**Calculation of Poisson's ratio, mean nearest-neighbour distance and Young's modulus for crystals of the Cu3Au type**

For 16 crystals of the Cu3Au type, the Poisson's ratio, mean nearest-neighbour distance and Young's modulus were calculated with the unnamed plane-wave code at the PBEsol level. The results are given in the table.

```json
[
  {"crystal": "GaPt3", "Poisson's ratio": 0.332, "mean nearest-neighbour distance (Å)": 2.7506, "Young's modulus (GPa)": 252},
  {"crystal": "Cd3Pd", "Poisson's ratio": 0.369, "mean nearest-neighbour distance (Å)": 2.9426, "Young's modulus (GPa)": 81},
  {"crystal": "ZnPt3", "Poisson's ratio": 0.349, "mean nearest-neighbour distance (Å)": 2.7403, "Young's modulus (GPa)": 222},
  {"crystal": "MnNi3", "Poisson's ratio": 0.275, "mean nearest-neighbour distance (Å)": 2.4778, "Young's modulus (GPa)": 278},
  {"crystal": "FeCu3", "Poisson's ratio": 0.394, "mean nearest-neighbour distance (Å)": 2.5311, "Young's modulus (GPa)": 106},
  {"crystal": "CuRu3", "Poisson's ratio": 0.319, "mean nearest-neighbour distance (Å)": 2.6411, "Young's modulus (GPa)": 308},
  {"crystal": "CoCu3", "Poisson's ratio": 0.348, "mean nearest-neighbour distance (Å)": 2.5052, "Young's modulus (GPa)": 163},
  {"crystal": "InPd3", "Poisson's ratio": 0.371, "mean nearest-neighbour distance (Å)": 2.8072, "Young's modulus (GPa)": 133},
  {"crystal": "FeCo3", "Poisson's ratio": 0.306, "mean nearest-neighbour distance (Å)": 2.4659, "Young's modulus (GPa)": 259},
  {"crystal": "YPb3", "Poisson's ratio": 0.399, "mean nearest-neighbour distance (Å)": 3.3991, "Young's modulus (GPa)": 34},
  {"crystal": "AuSn3", "Poisson's ratio": 0.447, "mean nearest-neighbour distance (Å)": 3.2232, "Young's modulus (GPa)": 22},
  {"crystal": "CoAg3", "Poisson's ratio": 0.366, "mean nearest-neighbour distance (Å)": 2.7849, "Young's modulus (GPa)": 105},
  {"crystal": "LuMg3", "Poisson's ratio": 0.336, "mean nearest-neighbour distance (Å)": 3.2281, "Young's modulus (GPa)": 42},
  {"crystal": "Mg3Al", "Poisson's ratio": 0.270, "mean nearest-neighbour distance (Å)": 3.0800, "Young's modulus (GPa)": 63},
  {"crystal": "MnZn3", "Poisson's ratio": 0.253, "mean nearest-neighbour distance (Å)": 2.6362, "Young's modulus (GPa)": 152},
  {"crystal": "CoAu3", "Poisson's ratio": 0.467, "mean nearest-neighbour distance (Å)": 2.8047, "Young's modulus (GPa)": 33}
]
```

The Young's modulus ranges from 22 GPa for AuSn3 to 308 GPa for CuRu3. The mean nearest-neighbour distance and the Young's modulus are found to change in opposite directions in most cases. GaPt3 goes against this: its mean nearest-neighbour distance is larger than that of FeCu3 (2.7506 Å against 2.5311 Å), yet its Young's modulus is higher (252 GPa against 106 GPa).